**Calculated maximum gap near the Fermi level and maximum atomic spin moment of point defects in crystals that contain sulfur**

This table holds calculated maximum gap near the Fermi level and maximum atomic spin moment for 11 point defects in crystals that contain sulfur. The calculations were done in VASP at the PBE0 level. Before these calculations, all structures were relaxed with PBEsol.

| crystal | crystal structure | defect | max. gap near the Fermi level (eV) | max. spin moment of an atom (μB) |
|---|---|---|---|---|
| ZnHgS2 | P3m1 | Li-doped, cell of 36 atoms | 1.412 | 0.074 |
| Zn3Cd3Se2S4 | P3m1 | Bi-doped, cell of 36 atoms | 2.146 | 0.197 |
| ZnHgSeS | P3m1 | Sb-doped, cell of 36 atoms | 1.039 | 0.219 |
| Al2CdS4 | spinel | Al vacancy, cell of 27 atoms | 2.264 | 0.227 |
| Li3BS3 | Pnma | Li vacancy (site 2 of 2), cell of 27 atoms | 3.308 | 0.237 |
| LiAlS2 | R3m | Pb-doped, cell of 28 atoms | 1.788 | 0.295 |
| Mg8SeS7 | P3m1 | 4.76% P | 3.058 | 0.320 |
| MgS | P6_3mc | P-doped, cell of 48 atoms | 2.967 | 0.321 |
| Mg2ZnCdS4 | Pm | Sb-doped, cell of 32 atoms | 1.282 | 0.331 |
| Mg5SeS4 | I-4m2 | 12.5% P | 2.899 | 0.336 |
| Cr2S3 | R-3 | B interstitial, cell of 31 atoms | 0.929 | 3.138 |

Sorting the crystals by maximum atomic spin moment does not bring the maximum gap near the Fermi level into any recognisable order. Although Sb-doped Mg2ZnCdS4 and Mg5SeS4 with 12.5% P agree closely in maximum atomic spin moment (0.331 μB, 0.336 μB), they differ clearly in maximum gap near the Fermi level (1.282 eV, 2.899 eV).

The 4 crystals that contain zinc have a mean maximum gap near the Fermi level of 1.470 eV. For the others, the mean is 2.459 eV. The maximum gap near the Fermi level ranges from 0.929 eV for the B interstitial in Cr2S3 to 3.308 eV for the Li vacancy in Li3BS3.